Data on crystals of space group P-4m2: band gap, longitudinal speed of sound, density and shear modulus

The table below lists the band gap, longitudinal speed of sound, density and shear modulus of 11 crystals of space group P-4m2, all calculated with r2SCAN in VASP 6.6.1.

```
crystal	band gap (eV)	longitudinal speed of sound (km/s)	density (g/cm³)	shear modulus (GPa)
GeSiC2	1.797	9.861	4.664	179.1
GeC3	1.626	10.598	5.239	242.8
AlInAs2	1.197	4.927	4.752	36.1
MnBeSe2	1.151	4.863	4.353	27.7
MgHgTe2	0.987	3.145	5.760	13.7
InAlSb2	0.928	4.168	4.965	27.1
In2AsP	0.524	4.544	5.144	32.1
Si3Pb	0.000	5.097	4.928	44.8
Si3C	0.000	9.793	2.721	96.2
InCuSe2	0.000	4.035	5.677	22.9
GaTlSb2	0.000	3.329	6.530	21.9
```

The longitudinal speed of sound ranges from 3.145 km/s for MgHgTe2 up to 10.598 km/s for GeC3. The longitudinal speed of sound and the shear modulus tend to rise together: where the longitudinal speed of sound is higher, the shear modulus is mostly higher too. The tendency does not hold for every pair. MnBeSe2 has the higher longitudinal speed of sound (4.863 km/s against 4.544 km/s for In2AsP), yet its shear modulus of 27.7 GPa is lower than that of In2AsP, at 32.1 GPa. For the 3 crystals that contain carbon, the mean longitudinal speed of sound comes to 10.084 km/s, and for the others to 4.264 km/s.